For 11 crystals of three elements we calculated the elastic constant C11 and elastic constant C12 with PET-OMAD-S in UPET 0.3.1, and the results are in the table below.

| crystal | structure | C11 (GPa) | C12 (GPa) |
|---|---|---|---|
| K4TiSe4 | P-43m | 34 | 8.25 |
| Cd3HgTe4 | P-43m | 50 | 35.51 |
| MgCuBi | half-Heusler | 93 | 42.01 |
| CaCo2Se4 | spinel | 99 | 68.03 |
| Ga5SbAs4 | I-4m2 | 112 | 21.02 |
| AlInPt | half-Heusler | 150 | 94.29 |
| ScCuSn | half-Heusler | 152 | 47.47 |
| HfInPd2 | Heusler | 173 | 139.56 |
| NbGaC2 | P6_3mc | 266 | 143.25 |
| Zr6CN3 | R3 | 325 | 114.46 |
| Mo2BAs | P-6m2 | 337 | 121.63 |

There is a rough trend that the elastic constant C11 is higher where the elastic constant C12 is higher. MgCuBi and Ga5SbAs4 do not follow this. The elastic constant C12 of MgCuBi is higher (42.01 GPa versus 21.02 GPa), but its elastic constant C11 of 93 GPa is lower than the 112 GPa of Ga5SbAs4. The highest elastic constant C12 in the table belongs to NbGaC2 (143.25 GPa), the lowest elastic constant C12 to K4TiSe4 (8.25 GPa).